### Data set: effective electron mass, mean nearest-neighbour distance and density of crystals that contain aluminium

VASP was used with r2SCAN to calculate the effective electron mass, mean nearest-neighbour distance and density of the 13 crystals that contain aluminium tabulated below. Mean atomic masses are included for reference and are derived from the formulae, not from the calculations.

```
crystal,mean atomic mass (u),electron mass (mₑ),mean nearest-neighbour distance (Å),density (g/cm³)
AlIn4Sb5 (Cm),110,0.025,2.7824,5.349
AlGaIn2As4 (Cm),78,0.051,2.5016,5.099
Sc3AlGa4As8 (Pm),65,0.100,2.4894,4.307
Al2In2SbAs2P (P1),73,0.109,2.4903,4.636
Al5In3Sb3As2P3 (Pm),68,0.132,2.4888,4.317
Al3GaSbAs2P (Pm),57,0.137,2.4416,3.964
AlGaIn2P4 (R3m),56,0.143,2.4087,4.074
AlSbO3 (cubic perovskite),39,0.173,2.0133,6.353
Al2CdSe4 (I-4),69,0.210,2.4358,4.392
Al5AsP3N (R3m),32,0.235,2.2323,2.801
ScAl4Ga3N8 (Cm),30,0.276,1.9101,4.368
Al5As3P2 (R3m),42,0.324,2.4034,3.200
MgHfAl2O6 (R32),35,0.553,1.9007,6.292
```

There is a broad tendency for a larger mean nearest-neighbour distance to go with a smaller effective electron mass. One counter-example is Al5As3P2, whose mean nearest-neighbour distance of 2.4034 Å is larger than the 2.0133 Å of AlSbO3. Even so, its effective electron mass is larger, at 0.324 mₑ compared with 0.173 mₑ.